For 10 films with (101) faces, the surface energy, density of states near the Fermi level and mean nearest-neighbour distance were calculated with PBEsol. The calculations were done in the unnamed plane-wave code. The table shows the results.

| crystal | crystal structure | film | surface energy (J/m²) | DOS within 0.2 eV of the Fermi level (states/eV per atom) | mean nearest-neighbour distance (Å) |
|---|---|---|---|---|---|
| Sc2Sb(101) | P4/nmm | 3.7 Å | 1.540 | 2.3 | 2.85 |
| Th2Al(101) | I4/mcm | 11.2 Å | 1.418 | 1.3 | 3.03 |
| Ti5AlSb2(101) | I4/mcm | 9.2 Å | 1.763 | 1.2 | 2.70 |
| V8Au(101) | I4/mmm | 11.6 Å | 2.759 | 1.2 | 2.44 |
| Ti4NbRu5(101) | P4/m | 5.6 Å | 3.041 | 0.9 | 2.47 |
| Al5Co4Ru(101) | P4/mmm | 11.2 Å | 3.019 | 0.6 | 2.43 |
| TiSb2(101) | I4/mcm | 10.8 Å | 1.094 | 0.6 | 2.79 |
| Tl2Au(101) | I4/mcm | 8.9 Å | 0.438 | 0.4 | 2.88 |
| Cu2Ag3(101) | P4/nmm | 5.6 Å | 1.303 | 0.3 | 2.61 |
| AgAu(101) | P4/mmm | 7.0 Å | 1.016 | 0.3 | 2.85 |

Crystals with a larger mean nearest-neighbour distance tend to have a lower surface energy. This is a general trend and not a strict rule. Comparing Th2Al(101) and AgAu(101) shows an exception. The mean nearest-neighbour distance is larger for Th2Al(101) (3.03 Å) than for AgAu(101) (2.85 Å). The surface energy, however, is higher for Th2Al(101) (1.418 J/m²) than for AgAu(101) (1.016 J/m²).